**Surface energy and minimum direct gap in films with (010) faces, computed values**

Below are surface energy and minimum direct gap for 10 films with (010) faces. All numbers come from PBEsol calculations run in SIESTA.

| crystal | crystal structure | film | surface energy (J/m²) | minimum direct gap (eV) |
|---|---|---|---|---|
| Sc3AlN4(010) | P2_1/m | 7.7 Å | 3.05 | 0.443 |
| SiO2(010) | Pna2_1 | 10.6 Å | 2.08 | 3.968 |
| MgZn3O4(010) | Cm | 6.5 Å | 1.35 | 1.996 |
| HfSnO4(010) | Cmmm | 13.6 Å | 1.24 | 1.729 |
| Ga3AsP2(010) | Imm2 | 17.5 Å | 0.90 | 1.550 |
| Sn3PbO8(010) | Cmmm | 6.8 Å | 0.83 | 0.636 |
| Bi2O3(010) | P2_1/c | 8.1 Å | 0.51 | 2.373 |
| Cu2GeSe3(010) | Cc | 11.7 Å | 0.45 | 0.301 |
| Ge3SnTe4(010) | Cm | 8.4 Å | 0.34 | 0.575 |
| CaCl2(010) | Pnnm | 19.2 Å | 0.31 | 5.266 |

At 5.266 eV, the minimum direct gap of CaCl2(010) is the largest in the set, while Cu2GeSe3(010) sits at the bottom with 0.301 eV. The surface energy and the minimum direct gap do not follow each other in any clear way here.